For 8 crystals of two elements we calculated the elastic constant C44 and transverse speed of sound with PBE+D4 in CP2K. The values are set out in the following table.

<table>
<tr><th>crystal</th><th>structure</th><th>C44 (GPa)</th><th>transverse speed of sound (km/s)</th></tr>
<tr><td>CdTe</td><td>zinc blende</td><td>18.1</td><td>1.5</td></tr>
<tr><td>CdSe</td><td>zinc blende</td><td>20.6</td><td>1.6</td></tr>
<tr><td>CdS</td><td>zinc blende</td><td>24.6</td><td>1.8</td></tr>
<tr><td>GaSb</td><td>zinc blende</td><td>23.2</td><td>2.0</td></tr>
<tr><td>AlSb</td><td>zinc blende</td><td>38.5</td><td>2.7</td></tr>
<tr><td>Li2Se</td><td>antifluorite</td><td>30.2</td><td>3.1</td></tr>
<tr><td>Li2O</td><td>antifluorite</td><td>59.3</td><td>5.9</td></tr>
<tr><td>BP</td><td>wurtzite</td><td>140.3</td><td>7.5</td></tr>
</table>

There is a general tendency for the transverse speed of sound to be higher where the elastic constant C44 is higher. This does not hold for every pair. CdS has the higher elastic constant C44 (24.6 GPa against 23.2 GPa for GaSb), yet its transverse speed of sound is lower: 1.8 km/s against 2.0 km/s. For transverse speed of sound, the extremes are BP at 7.5 km/s and CdTe at 1.5 km/s, the former being the highest and the latter the lowest in the table. The 5 crystals that have the zinc-blende structure have a mean transverse speed of sound of 1.9 km/s, against 5.5 km/s for the remainder.